Results for films that contain lithium (surface energy, work function and density of states near the Fermi level)

The table lists 9 films that contain lithium with their surface energy, work function and density of states near the Fermi level. Every value comes from my PBEsol calculations in Quantum ESPRESSO 7.5.

| crystal | crystal structure | film | surface energy (J/m²) | work function (eV) | DOS within 0.2 eV of the Fermi level (states/eV per atom) |
|---|---|---|---|---|---|
| LiOsO3(11-20) | R3c | 7.6 Å | 1.4 | 5.26 | 0.43 |
| NaLiO4(110) | P2/m | 10.2 Å | 0.2 | 4.73 | 0.95 |
| LiTiS2(10-10) | P-3m1 | 11.7 Å | 0.7 | 4.60 | 0.37 |
| Li3Al2(0001) | R-3m | 14.0 Å | 2.0 | 4.22 | 0.44 |
| LiCd(111) | Fd-3m | 7.6 Å | 1.2 | 4.12 | 0.41 |
| LiSn2As2(11-20) | R-3m | 8.0 Å | 0.6 | 4.10 | 0.31 |
| LiBeCuIr(110) | F-43m | 5.9 Å | 1.6 | 3.91 | 0.42 |
| Na2LiTe3(100) | Cmcm | 14.1 Å | 0.3 | 3.78 | 0.37 |
| LiGe(001) | I4_1/amd | 22.9 Å | 0.5 | 3.41 | 0.20 |

Where the work function is larger, the density of states near the Fermi level is mostly higher as well. An exception I noticed is LiTiS2(10-10): its work function of 4.60 eV is above the 3.91 eV of LiBeCuIr(110), but its density of states near the Fermi level, 0.37 states/eV per atom, is lower than the 0.42 states/eV per atom I get for LiBeCuIr(110). The work function ranges from 3.41 eV for LiGe(001) up to 5.26 eV for LiOsO3(11-20).